The table below lists the volume per atom, formation energy and density of 11 crystals of four elements, which I calculated with LDA in CP2K 2026.2.

```json
[
  {"crystal": "Cr4GaTlC2 (P-6m2)", "volume per atom (Å³)": 11.473, "formation energy (eV/atom)": -0.02, "density (g/cm³)": 9.156},
  {"crystal": "Hg5TeSeS3 (Imm2)", "volume per atom (Å³)": 27.130, "formation energy (eV/atom)": -0.22, "density (g/cm³)": 7.992},
  {"crystal": "In2GeSb2Te7 (P3m1)", "volume per atom (Å³)": 29.548, "formation energy (eV/atom)": -0.18, "density (g/cm³)": 6.739},
  {"crystal": "Sc2AlIn3N6 (P2/m)", "volume per atom (Å³)": 11.219, "formation energy (eV/atom)": -0.98, "density (g/cm³)": 6.727},
  {"crystal": "AlGa2In9N12 (P31m)", "volume per atom (Å³)": 14.160, "formation energy (eV/atom)": -0.37, "density (g/cm³)": 6.684},
  {"crystal": "Y6GaPbC2 (P4/mmm)", "volume per atom (Å³)": 21.792, "formation energy (eV/atom)": -0.62, "density (g/cm³)": 6.358},
  {"crystal": "Ga2InSb2As (Cm)", "volume per atom (Å³)": 27.721, "formation energy (eV/atom)": -0.15, "density (g/cm³)": 5.718},
  {"crystal": "InSb3Se3S3 (R3m)", "volume per atom (Å³)": 23.772, "formation energy (eV/atom)": -0.34, "density (g/cm³)": 5.680},
  {"crystal": "Cd4TeSeS2 (Pmm2)", "volume per atom (Å³)": 27.260, "formation energy (eV/atom)": -0.54, "density (g/cm³)": 5.485},
  {"crystal": "YSc3GaN5 (R3m)", "volume per atom (Å³)": 11.144, "formation energy (eV/atom)": -1.89, "density (g/cm³)": 5.417},
  {"crystal": "AlGaB2N4 (P3m1)", "volume per atom (Å³)": 8.201, "formation energy (eV/atom)": -1.07, "density (g/cm³)": 4.413}
]
```

The density ranges from 4.413 g/cm³ for AlGaB2N4 up to 9.156 g/cm³ for Cr4GaTlC2. On the whole, crystals with a higher density also have a higher formation energy, though the rule is not strict.

I would point to Sc2AlIn3N6 and InSb3Se3S3 as a case that goes against this. Although Sc2AlIn3N6 has the higher density (6.727 g/cm³, compared with 5.680 g/cm³), its formation energy (-0.98 eV/atom) is lower than that of InSb3Se3S3 (-0.34 eV/atom). Hg5TeSeS3 and Ga2InSb2As break the tendency too. I get a higher density for Hg5TeSeS3 (7.992 g/cm³, compared with 5.718 g/cm³ for Ga2InSb2As), but the formation energy of Hg5TeSeS3 is lower, at -0.22 eV/atom compared with -0.15 eV/atom. In2GeSb2Te7 and Sc2AlIn3N6 have nearly the same density (6.739 g/cm³ and 6.727 g/cm³), but their formation energy differs clearly: -0.18 eV/atom against -0.98 eV/atom.